This table collects the calculated distance to the site's neighbours and change in volume per atom of 17 point defects in crystals that contain zinc. All values come from SevenNet-0 calculations carried out in SevenNet 0.13.0.

```
crystal      crystal structure                      defect  mean distance to neighbours (Å)  change in volume (%)
Cu2ZnSnS4                  I-4  Ga-doped, cell of 32 atoms                             2.33                 -1.61
YZn5                    P6/mmm                      25% Lu                             3.27                 -0.52
CdZnS2                    P3m1  Ag-doped, cell of 36 atoms                             2.52                 -0.50
ZnSe                  wurtzite  Pt-doped, cell of 36 atoms                             2.47                 -0.13
Zn4SeS3                   P3m1                      25% As                             2.46                 -0.11
RbZn4As3                P4/mmm                    6.25% Ga                             2.61                  0.14
ZnHgTeSe                  Pmm2  Bi-doped, cell of 32 atoms                             2.77                  0.29
ZnSiAs2                    R3m                      25% Ga                             2.48                  0.66
Sr2ZnP2                   Ibam  Si-doped, cell of 30 atoms                             2.52                  0.85
Ba3ZnRu2O9               P-3m1  Re-doped, cell of 30 atoms                             1.93                  0.86
Mg2ZnSe2S               Cmc2_1  Cd-doped, cell of 48 atoms                             2.61                  1.01
CaZn2O3                   P3m1  Ga-doped, cell of 24 atoms                             1.93                  1.03
BaMg2Zn2Si3              P-4m2  Cs-doped, cell of 32 atoms                             3.49                  1.09
Zn3HgTe4                  P3m1                    16.7% Al                             2.72                  1.13
Cs2ZnBr4                  Pnma  Te-doped, cell of 28 atoms                             2.57                  2.01
Zn5CdO6                   P3m1   P-doped, cell of 48 atoms                             2.27                  2.28
ZnCdO2                     R3m                       25% P                             2.39                 12.08
```

The largest change in volume per atom in the table belongs to ZnCdO2 with 25% P, at 12.08 %, and the smallest to Ga-doped Cu2ZnSnS4, at -1.61 %. In this table the distance to the site's neighbours and the change in volume per atom show no clear relation. Taking the 3 crystals that contain cadmium separately gives a mean change in volume per atom of 4.62 %, while the remaining crystals average 0.48 %.